Scope: 16 tantalum-doped crystals. Quantities: density of states near the Fermi level and substitution energy. All were calculated with r2SCAN in VASP.

| crystal | crystal structure | defect | DOS within 0.4 eV of the Fermi level (states/eV per atom) | substitution energy (eV) |
|---|---|---|---|---|
| HfCu2P2 | P-3m1 | Ta-doped, cell of 30 atoms | 0.21 | 2.18 |
| HfSi | Pnma | Ta-doped, cell of 32 atoms | 0.26 | 0.84 |
| ZrHfSbAs | P6_3mc | Ta-doped, cell of 32 atoms | 0.29 | 2.16 |
| ZrN | rock salt | Ta-doped, cell of 54 atoms | 0.32 | 2.04 |
| ZrTe | WC type | Ta-doped, cell of 36 atoms | 0.32 | 2.49 |
| Hf2Ge | I4/mcm | Ta-doped, cell of 24 atoms | 0.37 | 0.48 |
| Zr4HfN4 | I4/m | Ta-doped, cell of 36 atoms | 0.37 | 0.86 |
| NbMoN2 | Pmm2 | Ta-doped, cell of 32 atoms | 0.38 | 0.09 |
| W7Mo | C2/m | Ta-doped, cell of 24 atoms | 0.43 | −0.54 |
| TiAl2 | I4_1/amd | Ta-doped, cell of 24 atoms | 0.43 | 0.53 |
| Ti8C5 | R-3m | Ta-doped, cell of 26 atoms | 0.43 | 0.29 |
| Ti4Si3Ge | Fmmm | Ta-doped, cell of 32 atoms | 0.56 | 0.70 |
| Sc2C | CdI2 type | Ta-doped, cell of 27 atoms | 0.77 | 0.28 |
| Ru | hcp | Ta-doped, cell of 36 atoms | 0.79 | −0.69 |
| Ti3Au | Pm-3n | Ta-doped, cell of 32 atoms | 0.95 | 0.31 |
| VIr | P4/mmm | Ta-doped, cell of 32 atoms | 0.97 | −0.22 |

Ta-doped VIr has the highest density of states near the Fermi level in the table, at 0.97 states/eV per atom. Ta-doped HfCu2P2 has the lowest, at 0.21 states/eV per atom. The trend is negative. Crystals whose density of states near the Fermi level is higher usually show a lower substitution energy. Compare Ta-doped Ti3Au and Ta-doped W7Mo. Density of states near the Fermi level: 0.95 states/eV per atom and 0.43 states/eV per atom. Substitution energy: 0.31 eV and −0.54 eV. So Ta-doped Ti3Au has the higher density of states near the Fermi level but the higher substitution energy. Ta-doped Ti4Si3Ge and Ta-doped NbMoN2 are another exception. Ta-doped Ti4Si3Ge has the higher density of states near the Fermi level (0.56 states/eV per atom against 0.38 states/eV per atom), but its substitution energy is higher (0.70 eV against 0.09 eV).